A table of calculated Poisson's ratio and Debye temperature for crystals that contain bismuth

Using VASP 6.6.1 and PBEsol, we determined the Poisson's ratio and Debye temperature of 10 crystals that contain bismuth. The table summarizes these results. The mean atomic mass in the table was obtained directly from the formula and not from the calculations.

| crystal | structure | Poisson's ratio | mean atomic mass (u) | elastic Debye temperature (K) |
|---|---|---|---|---|
| SrCd2Bi2 | P-3m1 | 0.3540 | 146 | 133.16 |
| BiTeSe | C2/m | 0.3035 | 139 | 142.25 |
| BaPbBi2 | P4/mmm | 0.3038 | 191 | 146.66 |
| Na3Bi | P6_3/mmc | 0.2535 | 69 | 177.99 |
| LiBiTe2 | R-3m | 0.2485 | 118 | 187.46 |
| Al2Ga2BiSb3 | Pmm2 | 0.2730 | 96 | 236.57 |
| BaMg2BiAs | C2/m | 0.2241 | 94 | 244.93 |
| MgCuBi | half-Heusler | 0.2842 | 99 | 246.12 |
| GaWBiO6 | P312 | 0.3131 | 62 | 393.62 |
| Li2NbBiO6 | R-3 | 0.2482 | 41 | 525.39 |

The calculations placed Li2NbBiO6 at the top of the range in Debye temperature, with 525.39 K, and SrCd2Bi2 at the bottom, with 133.16 K. In general, a higher mean atomic mass went together with a lower Debye temperature, although not in every case. Against this tendency, the mean atomic mass of MgCuBi (99 u) exceeded that of Na3Bi (69 u), while the Debye temperature of MgCuBi, at 246.12 K, was higher than that of Na3Bi, at 177.99 K.